**Calculated electron affinity, band gap and ionisation energy of films that contain lead**

The table lists 11 films that contain lead with their electron affinity, band gap and ionisation energy, calculated with HSE06@PBE in GPAW 26.7.0. The crystal structures had been relaxed beforehand with LDA.

```
crystal	crystal structure	film	electron affinity (eV)	band gap (eV)	ionisation energy (eV)
PbClF(100)	P4/nmm	6.0 Å	2.57	4.21	6.78
CsPbBr3(010)	Pnma	4.5 Å	2.35	4.06	6.41
WPbO4(001)	I4_1/a	8.7 Å	3.34	4.00	7.34
ZrPbS3(010)	Pnma	5.6 Å	3.47	2.56	6.03
SiPbO4(100)	Pmn2_1	6.0 Å	7.07	1.75	8.82
Pb3TeSeS(11-20)	P3m1	8.6 Å	3.45	1.54	4.99
Pb2TeSe(11-20)	R-3m	8.8 Å	3.61	1.30	4.90
PbS(001)	rock salt	17.5 Å	3.26	1.23	4.49
PbSe(110)	rock salt	17.4 Å	3.80	0.97	4.76
SnPbTe2(11-20)	R-3m	8.9 Å	3.71	0.92	4.63
Pb2SeS(11-20)	R3m	6.3 Å	3.87	0.86	4.74
```

Crystals with a larger band gap mostly have a higher ionisation energy as well. An exception is CsPbBr3(010): its band gap is larger than that of SiPbO4(100) (4.06 eV against 1.75 eV), yet its ionisation energy is lower (6.41 eV against 8.82 eV). The tendency is also not followed by PbS(001) when compared with Pb2SeS(11-20). Although a larger band gap is recorded for PbS(001) (1.23 eV, against 0.86 eV for Pb2SeS(11-20)), its ionisation energy of 4.49 eV is lower than that of Pb2SeS(11-20), which is 4.74 eV. A mean band gap of 1.17 eV is found for the 4 crystals that contain selenium, against 2.68 eV for the rest. PbClF(100) has the largest band gap (4.21 eV) and Pb2SeS(11-20) the smallest band gap (0.86 eV).